Table of maximum shift of a host atom, outward shift of the neighbours, defect formation energy and maximum gap near the Fermi level for point defects in crystals that contain tellurium

For 8 point defects in crystals that contain tellurium, the maximum shift of a host atom, outward shift of the neighbours, defect formation energy and maximum gap near the Fermi level were calculated with PBEsol, using VASP 6.6.1, and are collected in the table below.

```
crystal	crystal structure	defect	max. shift of a host atom (Å)	mean outward shift of neighbours (Å)	defect formation energy (eV)	max. gap near the Fermi level (eV)
Mg3CdTeS3	P3m1	Te vacancy, cell of 31 atoms	0.94	-0.101	2.46	0.7
Zn2TeSe	R3m	Se vacancy, cell of 27 atoms	0.84	-0.010	3.28	1.1
Al7Te10	R32	Te vacancy (site 1 of 5), cell of 33 atoms	0.57	-0.354	2.33	0.8
BiSbTe3	–	Te-on-Bi antisite, sheet, cell of 20 atoms	0.45	0.026	1.15	0.3
BaSrGa4Te8	C2	Te vacancy (site 2 of 4), cell of 27 atoms	0.41	-0.281	1.77	0.4
CrGeTe3	–	Te-on-Cr antisite, sheet, cell of 30 atoms	0.28	0.267	1.08	0.4
SnPb4Te3S2	R-3m	S-on-Pb antisite (next to 6 Te), cell of 30 atoms	0.24	-0.085	1.98	0.3
Be4TeSe3	P-43m	Se vacancy, cell of 31 atoms	0.16	-0.151	4.81	1.6
```

There is a general trend in the table. When the defect formation energy is higher, the maximum gap near the Fermi level is in most cases larger as well. Not every pair follows the tendency. The S-on-Pb antisite in SnPb4Te3S2 has the higher defect formation energy (1.98 eV, compared with 1.08 eV for the Te-on-Cr antisite in CrGeTe3), yet its maximum gap near the Fermi level is smaller (0.3 eV, compared with 0.4 eV). All defects are taken as neutral. Their energies refer to atoms exchanged with the pure elements.